For 7 films with (010) faces, the table lists the band gap and ionisation energy as computed with vdW-DF-cx. I ran all calculations in SIESTA. The structures used here had been relaxed beforehand with r2SCAN, a different method.

| crystal | crystal structure | film | band gap (eV) | ionisation energy (eV) |
|---|---|---|---|---|
| Sc4AlN5(010) | Immm | 8.9 Å | 0.35 | 3.6 |
| CuAgS(010) | Cmcm | 10.1 Å | 0.52 | 5.1 |
| Na2SeO4(010) | Fddd | 5.2 Å | 3.73 | 6.7 |
| GeSn2N4(010) | P2_1/m | 6.6 Å | 0.42 | 5.7 |
| Al3InN4(010) | Cm | 4.8 Å | 1.12 | 5.2 |
| GeSnSb2Te5(010) | Cm | 6.2 Å | 0.86 | 4.6 |
| Sc4AlGaN6(010) | C2/m | 9.2 Å | 1.15 | 3.2 |

The ionisation energy does not follow the band gap in any clear way here. In terms of ionisation energy, Na2SeO4(010) (6.7 eV) and Sc4AlGaN6(010) (3.2 eV) mark the two ends of the set.